The table below gathers 15 crystals of the CdI2 type and gives their mean nearest-neighbour distance, lattice parameter c and formation energy, all calculated with PET-MAD-S 1.6 in UPET.

| crystal | mean nearest-neighbour distance (Å) | c (Å) | formation energy (eV/atom) |
|---|---|---|---|
| TiW2 | 2.724 | 2.780 | -0.14 |
| TaW2 | 2.768 | 2.783 | -0.07 |
| V2C | 2.013 | 4.535 | -0.60 |
| CaSi2 | 2.603 | 4.874 | -0.41 |
| Ta2C | 2.193 | 4.927 | -0.72 |
| Li2F | 2.002 | 4.986 | -2.03 |
| Nb2C | 2.196 | 5.016 | -0.61 |
| PdTe2 | 2.725 | 5.253 | -0.35 |
| PtBi2 | 2.780 | 5.413 | -0.21 |
| IrTe2 | 2.669 | 5.449 | -0.31 |
| Na2F | 2.370 | 5.988 | -1.85 |
| Cu2Ru | 2.547 | 6.406 | 0.21 |
| RhRu2 | 2.642 | 6.586 | 0.06 |
| Al2Ga | 2.816 | 6.849 | 0.05 |
| Al2Ge | 2.813 | 6.861 | 0.20 |

- The largest mean nearest-neighbour distance in the table belongs to Al2Ga, at 2.816 Å, while Li2F sits at the other end with 2.002 Å.
- Broadly speaking, a larger mean nearest-neighbour distance goes hand in hand with a higher formation energy in this table.
- Not every crystal follows suit. Although PtBi2 exceeds Cu2Ru in mean nearest-neighbour distance, with 2.780 Å against 2.547 Å, its formation energy of -0.21 eV/atom is lower than that of Cu2Ru, which is 0.21 eV/atom.
- When only one element changes, down a group of the periodic table, the mean nearest-neighbour distance goes up at some steps and down at others: V2C 2.013 Å, Nb2C 2.196 Å, Ta2C 2.193 Å.